# Crystals of space group I-42d, density, c-axis lattice thermal conductivity at 300 K and mean nearest-neighbour distance

Table of density, c-axis lattice thermal conductivity at 300 K and mean nearest-neighbour distance, calculated with PET-MAD-S 1.6 in UPET, covering 7 crystals of space group I-42d. The mean atomic mass is not a calculated result but follows from the formula.

```json
[
  {"crystal": "GeO2", "density (g/cm³)": 3.63, "c-axis lattice thermal conductivity at 300 K (W/(m K))": 11.28, "mean atomic mass (u)": 34.9, "mean nearest-neighbour distance (Å)": 1.7459},
  {"crystal": "GeS2", "density (g/cm³)": 3.11, "c-axis lattice thermal conductivity at 300 K (W/(m K))": 9.73, "mean atomic mass (u)": 45.6, "mean nearest-neighbour distance (Å)": 2.2298},
  {"crystal": "GeSe2", "density (g/cm³)": 4.55, "c-axis lattice thermal conductivity at 300 K (W/(m K))": 5.26, "mean atomic mass (u)": 76.9, "mean nearest-neighbour distance (Å)": 2.3751},
  {"crystal": "SiSe2", "density (g/cm³)": 3.94, "c-axis lattice thermal conductivity at 300 K (W/(m K))": 7.93, "mean atomic mass (u)": 62.0, "mean nearest-neighbour distance (Å)": 2.2917},
  {"crystal": "LiGaSe2", "density (g/cm³)": 4.16, "c-axis lattice thermal conductivity at 300 K (W/(m K))": 11.69, "mean atomic mass (u)": 58.7, "mean nearest-neighbour distance (Å)": 2.4500},
  {"crystal": "InCuSe2", "density (g/cm³)": 5.68, "c-axis lattice thermal conductivity at 300 K (W/(m K))": 6.38, "mean atomic mass (u)": 84.1, "mean nearest-neighbour distance (Å)": 2.4728},
  {"crystal": "AgBO2", "density (g/cm³)": 6.78, "c-axis lattice thermal conductivity at 300 K (W/(m K))": 6.87, "mean atomic mass (u)": 37.7, "mean nearest-neighbour distance (Å)": 1.7247}
]
```

There is a general tendency here for a larger mean nearest-neighbour distance to go with a higher mean atomic mass. The trend fails for GeO2 and AgBO2. Although the mean nearest-neighbour distance of GeO2 is larger (1.7459 Å, against 1.7247 Å), its mean atomic mass is lower, at 34.9 u against 37.7 u. Although LiGaSe2 and InCuSe2 are close in mean nearest-neighbour distance, at 2.4500 Å and 2.4728 Å, their mean atomic masses of 58.7 u and 84.1 u are well apart.